Table of band gaps: crystals that contain fluorine

For 10 crystals that contain fluorine, the band gaps below were computed with PBEsol using FLEUR MaX-R8.1. Each structure was first relaxed with r2SCAN. The column of mean atomic mass is taken from the formula alone.

```
crystal          mean atomic mass (u)  band gap (eV)
CsAgF3 (I4/mcm)                 59.55           0.00
TiSF2 (P4/mmm)                  29.48           0.15
LiAgF2 (P4/mmm)                 38.20           0.15
Ba2NF (R-3m)                    76.92           0.93
YSeF (R-3m)                     62.29           2.62
YSF (R-3m)                      46.65           3.01
ZnF2 (rutile)                   34.46           3.45
PbF2 (fluorite)                 81.73           4.31
RbBiF4 (R-3m)                   61.74           4.64
YOF (R-3m)                      41.30           4.92
```

The band gap ranges from 0.00 eV for CsAgF3 to 4.92 eV for YOF. No clear link between mean atomic mass and band gap appears in these values. The band gap drops steadily down the group: YOF 4.92 eV, YSF 3.01 eV, YSeF 2.62 eV.